This table gives calculated maximum atomic spin moment, volume per atom and formation energy for 10 crystals that contain sodium. The method is PBE+U, and the calculations were done in VASP.

```
crystal      structure  max. spin moment of an atom (μB)  volume per atom (Å³)  formation energy (eV/atom)
NaCr2Ag3O6          Pc                              2.87                  13.5                      -1.296
Na2NiC2O6          R-3                              1.81                  10.6                      -1.893
NaMnSnO4          Cmcm                              3.90                  13.2                      -1.868
Cs2NaFe3F12       C2/m                              4.42                  17.2                      -2.862
NaFe5F12          Cmmm                              4.14                  12.9                      -2.643
Na2MnSiO4       Pmn2_1                              4.59                  13.5                      -2.515
Na5Mn3AgO6        C2/c                              4.51                  14.3                      -1.555
Na4GdSn6      P6_3/mmc                              7.04                  28.9                      -0.317
Na2ZnCr2O6        Fdd2                              2.04                  14.8                      -1.938
Na3Eu3GeAs4     P6_3mc                              6.75                  27.9                      -0.738
```

The volume per atom ranges from 10.6 Å³ for Na2NiC2O6 to 28.9 Å³ for Na4GdSn6. The maximum atomic spin moment mostly follows the volume per atom. A larger volume per atom usually comes with a larger maximum atomic spin moment.

Na2ZnCr2O6 and NaFe5F12 go against this. Although Na2ZnCr2O6 has the larger volume per atom of the two (14.8 Å³ and 12.9 Å³), its maximum atomic spin moment of 2.04 μB is smaller than the 4.14 μB of NaFe5F12. The tendency also fails for Cs2NaFe3F12 and Na2MnSiO4. With 17.2 Å³ against 13.5 Å³, Cs2NaFe3F12 has the larger volume per atom, but its maximum atomic spin moment is smaller: 4.42 μB compared with 4.59 μB for Na2MnSiO4. Taken as a group, the 6 crystals that contain oxygen have a mean volume per atom of 13.3 Å³. The remaining crystals have a mean of 21.7 Å³.